**Table of longitudinal speed of sound and elastic constant C13 for crystals of space group I-4m2**

For 10 crystals of space group I-4m2, the table gives the longitudinal speed of sound and elastic constant C13 as calculated with PET-MAD-S 1.6. The calculations were run in UPET.

| crystal | longitudinal speed of sound (km/s) | C13 (GPa) |
|---|---|---|
| LaGa3Ag | 4.094 | 57 |
| ZrHfTi2N4 | 7.225 | 90 |
| MgHg4S5 | 3.363 | 50 |
| AlGa2SbAs2 | 4.786 | 45 |
| MgZn4O5 | 6.186 | 129 |
| GaIn2Sb3 | 3.678 | 34 |
| AlGa4P5 | 6.166 | 57 |
| ZnHg2Te3 | 2.968 | 36 |
| In2AgBiSe2 | 3.092 | 36 |
| Cd3SeS2 | 3.889 | 51 |

In this table, a higher longitudinal speed of sound mostly goes along with a higher elastic constant C13. One exception is AlGa2SbAs2 compared with Cd3SeS2: its longitudinal speed of sound is higher, 4.786 km/s against 3.889 km/s, but its elastic constant C13 of 45 GPa is lower than the 51 GPa of Cd3SeS2.